## Films with (11-20) faces: computed mean nearest-neighbour distance and surface energy

The table below lists the mean nearest-neighbour distance and surface energy of 12 films with (11-20) faces, all calculated with MACE-MPA-0 in MACE.

\begin{tabular}{lrrrr}
\hline
crystal & crystal structure & film & mean nearest-neighbour distance (Å) & surface energy (J/m²) \\
\hline
VB2(11-20) & P6/mmm & 4.5 Å & 1.8832 & 3.0 \\
NbN(11-20) & WC type & 7.3 Å & 2.1461 & 2.4 \\
MoN(11-20) & P6\_3/mmc & 5.7 Å & 2.0318 & 1.9 \\
AlGa2N3(11-20) & P3m1 & 6.3 Å & 1.8677 & 1.7 \\
Y2O3(11-20) & P-3m1 & 3.6 Å & 2.1486 & 1.1 \\
Y2Ni2BiSb(11-20) & R3m & 6.7 Å & 2.6978 & 1.1 \\
InCuO2(11-20) & R-3m & 10.1 Å & 1.9293 & 0.8 \\
NaNbO3(11-20) & R3c & 11.0 Å & 1.9929 & 0.8 \\
Al4GaAs5(11-20) & R3m & 4.1 Å & 2.4343 & 0.6 \\
EuGe2(11-20) & P6/mmm & 11.0 Å & 2.7736 & 0.5 \\
Mg4InSb(11-20) & R-3m & 9.5 Å & 2.9020 & 0.5 \\
CaEu(11-20) & WC type & 9.7 Å & 3.9095 & 0.4 \\
\hline
\end{tabular}

VB2(11-20) has the highest surface energy in the table, 3.0 J/m², and CaEu(11-20) the lowest surface energy, 0.4 J/m². In most cases, a crystal with a higher surface energy has a smaller mean nearest-neighbour distance. For NbN(11-20) and InCuO2(11-20) the tendency does not hold. With 2.4 J/m², the surface energy of NbN(11-20) is higher than the 0.8 J/m² of InCuO2(11-20), yet its mean nearest-neighbour distance, 2.1461 Å, is larger than 1.9293 Å. Taken on their own, the 3 crystals that contain nitrogen give a mean surface energy of 2.0 J/m², against 1.0 J/m² for the rest.